Results for crystals that contain arsenic: formation energy and bulk modulus

For 15 crystals that contain arsenic, the formation energy and bulk modulus were computed with UPET using PET-OMat-S+D3(BJ). The values are collected in the table below.

| crystal | structure | formation energy (eV/atom) | bulk modulus (GPa) |
|---|---|---|---|
| In4AsP2N | R3m | -0.02 | 66.7 |
| AlGaInAs3 | Pm | -0.27 | 63.5 |
| Al3In5Sb4As2P2 | Cm | -0.12 | 54.0 |
| Al3In3Sb2As3P | P31m | -0.20 | 58.5 |
| Al2In4SbAs5 | Cm | -0.17 | 55.0 |
| AlGaSbAs | R3m | -0.20 | 59.1 |
| Rb4CdAsP | R3m | -0.33 | 14.5 |
| Ga5AsP4 | Imm2 | -0.38 | 78.0 |
| Ga3In2AsP4 | Imm2 | -0.28 | 70.4 |
| AlGa5As2P4 | Cm | -0.39 | 77.1 |
| AlGa2In3As6 | P1 | -0.24 | 60.8 |
| Al5AsP4 | Imm2 | -0.54 | 84.7 |
| In5AsP4 | Imm2 | -0.18 | 61.8 |
| Ga5SbAsP3 | P1 | -0.30 | 70.1 |
| Al4GaAs4P | R3m | -0.41 | 74.3 |

The highest bulk modulus in the table, 84.7 GPa, belongs to Al5AsP4, whereas Rb4CdAsP has the lowest, 14.5 GPa. Where the formation energy is higher, the bulk modulus is usually lower. Counter to this trend, the formation energy of In4AsP2N (-0.02 eV/atom) is higher than that of Rb4CdAsP (-0.33 eV/atom), and yet the bulk modulus of In4AsP2N (66.7 GPa) is higher than that of Rb4CdAsP (14.5 GPa).